# A look at density and volume per atom in crystals of space group P4/mmm

Here are 14 crystals of space group P4/mmm, with their density and volume per atom as calculated with PET-OMAD-S using UPET. No calculation was needed for the mean atomic mass, which the formula determines.

| crystal | mean atomic mass (u) | density (g/cm³) | volume per atom (Å³) |
|---|---|---|---|
| ZrTi3N4 | 36 | 6.02 | 10.022 |
| BaZrAl2O6 | 38 | 6.03 | 10.415 |
| AlRu2Si | 64 | 8.49 | 12.582 |
| CoIrSi4 | 61 | 7.27 | 13.828 |
| SiTeH2 | 39 | 4.24 | 15.456 |
| Mg2AgAu | 88 | 8.43 | 17.404 |
| RbN3 | 32 | 2.76 | 19.206 |
| PtGeTeSe | 119 | 9.49 | 20.745 |
| CuAgBr2 | 83 | 6.59 | 20.853 |
| Sr2CaSbN | 70 | 4.59 | 25.392 |
| Sn2SbAs | 109 | 6.98 | 25.828 |
| La2AsP | 96 | 5.68 | 28.065 |
| La2PTe | 109 | 6.07 | 29.854 |
| KLiI2 | 75 | 3.48 | 35.778 |

As a rule, mean atomic mass and volume per atom rise together in this table. PtGeTeSe and KLiI2 go against this tendency. PtGeTeSe has the higher mean atomic mass (119 u against 75 u), yet its volume per atom is smaller than that of KLiI2: 20.745 Å³ compared with 35.778 Å³. Split the table in two. The 3 crystals that contain silicon average 13.955 Å³ in volume per atom, the remainder 22.142 Å³.